## Gap between filled and empty levels and maximum atomic spin moment for a set of nitrogen vacancies in crystals that contain nitrogen

This section collects gap between filled and empty levels and maximum atomic spin moment for 10 nitrogen vacancies in crystals that contain nitrogen. The values are results of r2SCAN calculations carried out with GPAW.

| crystal | crystal structure | defect | gap between filled and empty levels (eV) | max. spin moment of an atom (μB) |
|---|---|---|---|---|
| AlBN2 | R3m | N vacancy (next to 1 Al and 3 B), cell of 27 atoms | 0.00 | 0.040 |
| Al3AsPN | Imm2 | N vacancy, cell of 29 atoms | 0.31 | 0.044 |
| Al5InN6 | Cm | N vacancy (site 6 of 6), cell of 35 atoms | 0.06 | 0.073 |
| Ge3N4 | P31c | N vacancy (site 4 of 4), cell of 27 atoms | 0.00 | 0.091 |
| Si2Ge3SnN8 | Pm | N vacancy (site 1 of 8), cell of 27 atoms | 0.00 | 0.115 |
| Ge2SiN4 | I-42d | N vacancy, cell of 27 atoms | 0.36 | 0.171 |
| Si2N2O | Cmc2_1 | N vacancy, cell of 29 atoms | 1.40 | 0.197 |
| SiGeN2O | Cc | N vacancy (next to 2 Ge and 1 Si), cell of 29 atoms | 0.98 | 0.197 |
| Si3Ge3N8 | P31c | N vacancy (next to 1 Ge and 2 Si), cell of 27 atoms | 0.43 | 0.214 |
| BaC2S2N2 | C2/c | N vacancy, cell of 27 atoms | 0.58 | 0.221 |

When the crystals are compared pairwise, the one with the larger maximum atomic spin moment mostly has the larger gap between filled and empty levels too. Against this trend, the N vacancy in Si2Ge3SnN8 has a larger maximum atomic spin moment than the N vacancy in Al3AsPN (0.115 μB versus 0.044 μB), and still the gap between filled and empty levels of the N vacancy in Si2Ge3SnN8 is smaller: 0.00 eV against 0.31 eV. The same kind of deviation is seen between the N vacancy in BaC2S2N2 and the N vacancy in Si2N2O. The maximum atomic spin moment of the N vacancy in BaC2S2N2 is larger than that of the N vacancy in Si2N2O (0.221 μB and 0.197 μB), and yet the gap between filled and empty levels of the N vacancy in BaC2S2N2 is smaller, at 0.58 eV against 1.40 eV. If the table is split into the 5 crystals that contain silicon and the remainder, the mean gap between filled and empty levels is 0.63 eV in the first group and 0.19 eV in the second.